# Crystals that contain tantalum: density of states near the Fermi level and formation energy

The density of states near the Fermi level and formation energy in this table come from PBEsol calculations in VASP 6.6.1 and cover 10 crystals that contain tantalum. The mean atomic mass is not a calculated result. It follows from the formula.

| crystal | mean atomic mass (u) | DOS within 0.2 eV of the Fermi level (states/eV per atom) | formation energy (eV/atom) |
|---|---|---|---|
| TaVGe (P3m1) | 101.5 | 0.69 | 0.082 |
| TiTa2Ru3 (P-3m1) | 118.8 | 1.12 | −0.434 |
| Zr2TaNbN4 (Pmm2) | 64.0 | 0.32 | −1.622 |
| Ta3Ag (Pm-3n) | 162.7 | 1.46 | 0.227 |
| TaNbSi2 (Pmm2) | 82.5 | 0.38 | −0.388 |
| TaNb2Al2W3 (C2) | 121.5 | 0.97 | −0.119 |
| HfTa3C4 (C2/m) | 96.2 | 0.28 | −0.788 |
| TaV3Si3Ge (Pmm2) | 61.3 | 0.65 | −0.294 |
| TaCo5CuRu (Pmm2) | 80.0 | 1.23 | 0.030 |
| Ta3Al5W2 (P4/mmm) | 104.5 | 0.57 | −0.077 |

Formation energy ranges from −1.622 eV/atom for Zr2TaNbN4 up to 0.227 eV/atom for Ta3Ag. Crystals with a higher formation energy mostly have a higher density of states near the Fermi level as well, though not in every case.

One case against the trend: for Ta3Al5W2 the formation energy is −0.077 eV/atom and the density of states near the Fermi level is 0.57 states/eV per atom, for TiTa2Ru3 the formation energy is −0.434 eV/atom and the density of states near the Fermi level is 1.12 states/eV per atom. The higher formation energy here comes with the lower density of states near the Fermi level. Of the entries, 3 contain niobium. Their mean formation energy is −0.710 eV/atom, while the other crystals come to −0.179 eV/atom.